### Outward shift of the neighbours, defect formation energy and maximum shift of a host atom of silicon vacancies in crystals that contain carbon

For 15 silicon vacancies in crystals that contain carbon, we calculated outward shift of the neighbours, defect formation energy and maximum shift of a host atom with PBE in VASP 6.6.1. The results are in the table.

```
crystal  crystal structure                                                                                defect  mean outward shift of neighbours (Å)  defect formation energy (eV)  max. shift of a host atom (Å)
Si2SnC3               P3m1                                            Si vacancy (site 2 of 2), cell of 23 atoms                                 0.319                          6.25                          0.377
Si5SnC6               P3m1                                            Si vacancy (site 2 of 5), cell of 35 atoms                                 0.334                          7.09                          0.383
SiSnC2                P3m1                                            Si vacancy (site 1 of 2), cell of 31 atoms                                 0.290                          6.43                          0.423
MoSi4C5               P3m1                                            Si vacancy (site 1 of 4), cell of 39 atoms                                 0.204                          4.98                          0.258
Si11C                   Pm                                           Si vacancy (site 8 of 11), cell of 23 atoms                                 0.222                          1.99                          0.730
MoSiC2                 R3m                                                          Si vacancy, cell of 27 atoms                                 0.305                          3.47                          0.329
SiC                 P6_3mc  Si vacancy (site 1 of 2), +1.2% biaxial strain in the (0001) plane, cell of 31 atoms                                 0.239                          6.83                          0.280
NbSiC2              P6_3mc                                                          Si vacancy, cell of 31 atoms                                 0.206                          4.03                          0.261
Si8GeC7                 Pm                                            Si vacancy (site 4 of 8), cell of 31 atoms                                 0.305                          4.36                          0.454
Si4PbC5                R3m                                            Si vacancy (site 4 of 4), cell of 29 atoms                                 0.273                          6.97                          0.315
Si4SnC5               P3m1                                            Si vacancy (site 4 of 4), cell of 29 atoms                                 0.263                          7.27                          0.293
TaSiC2                 R3m                                                          Si vacancy, cell of 27 atoms                                 0.362                          3.24                          0.407
MoSi2C3               P3m1                                            Si vacancy (site 2 of 2), cell of 23 atoms                                 0.211                          4.73                          0.256
TaSi3C4               P3m1                                            Si vacancy (site 2 of 3), cell of 31 atoms                                 0.198                          5.50                          0.219
Si7SnC8                 Pm                                            Si vacancy (site 5 of 7), cell of 31 atoms                                 0.331                          6.15                          0.795
```

In most cases, the crystal with the larger outward shift of the neighbours also has the larger maximum shift of a host atom. The trend fails for the Si vacancy in MoSiC2 and the Si vacancy in Si11C. The Si vacancy in MoSiC2 has the larger outward shift of the neighbours of the two, 0.305 Å against 0.222 Å. Still, its maximum shift of a host atom is smaller, at 0.329 Å against 0.730 Å. For the 5 crystals that contain tin, the outward shift of the neighbours averages 0.307 Å. The remaining crystals average 0.253 Å. The Si vacancy in Si5SnC6 and the Si vacancy in Si7SnC8 have nearly the same outward shift of the neighbours (0.334 Å and 0.331 Å). Their maximum shift of a host atom differs clearly: 0.383 Å against 0.795 Å.

We treat the defects as neutral. Atoms are exchanged with the pure elements.